Point defects in crystals that contain tin: maximum shift of a host atom and defect formation energy

We start from a table of 8 point defects in crystals that contain tin. For each one it gives the maximum shift of a host atom and defect formation energy, as calculated with r2SCAN in the unnamed code.

```
crystal    crystal structure                                                       defect  max. shift of a host atom (Å)  defect formation energy (eV)
TiSnS4                  Imma                             H interstitial, cell of 37 atoms                           0.01                         2.222
Zr5Sn2C3                R-3m                   Zr vacancy (site 2 of 3), cell of 29 atoms                           0.16                         4.538
SiGeSn2                 P3m1  Sn-on-Ge antisite (next to 1 Si and 3 Sn), cell of 32 atoms                           0.16                         0.289
Hf2SiSnO8              I-4m2                   Hf vacancy (4-fold site), cell of 23 atoms                           0.20                        18.512
ScAgSn                 P-62m         Sn vacancy (next to 6 Ag and 3 Sc), cell of 26 atoms                           0.56                         1.649
Sn3Te2Se               P-3m1                            Te interstitial, cell of 25 atoms                           0.84                         2.521
PdSnS                 Pca2_1                            Sn interstitial, cell of 25 atoms                           1.22                         4.274
Si7Ge4Sn                  Cm                            Si interstitial, cell of 25 atoms                           1.61                         3.958
```

Of the crystals in the table, the Si interstitial in Si7Ge4Sn has the largest maximum shift of a host atom, 1.61 Å, and the H interstitial in TiSnS4 the smallest, 0.01 Å. Comparing the defect formation energy and the maximum shift of a host atom column, we find no clear trend between them.